In-plane Young's modulus and mean nearest-neighbour distance of sheets that contain tellurium: calculated values

The table below lists the in-plane Young's modulus and mean nearest-neighbour distance of 10 sheets that contain tellurium. All values were calculated with PET-OMAD-S+D3(BJ) in UPET 0.3.1.

```
crystal	in-plane Young's modulus (N/m)	mean nearest-neighbour distance (Å)
PtTe2	39.77	2.668
InTe	43.19	2.782
Ga2TeS	59.61	2.449
Ga6Te3Se2S	62.65	2.463
Ga2TeSe	62.68	2.480
Ga6Te3SeS2	62.76	2.456
W3Te5Se	96.21	2.626
WTe2	101.93	2.710
W3Te2Se4	109.62	2.559
W3TeSe5	115.61	2.536
```

The in-plane Young's modulus ranges from 39.77 N/m for PtTe2 to 115.61 N/m for W3TeSe5. In the present set, the mean nearest-neighbour distance offers no clear indication of the in-plane Young's modulus.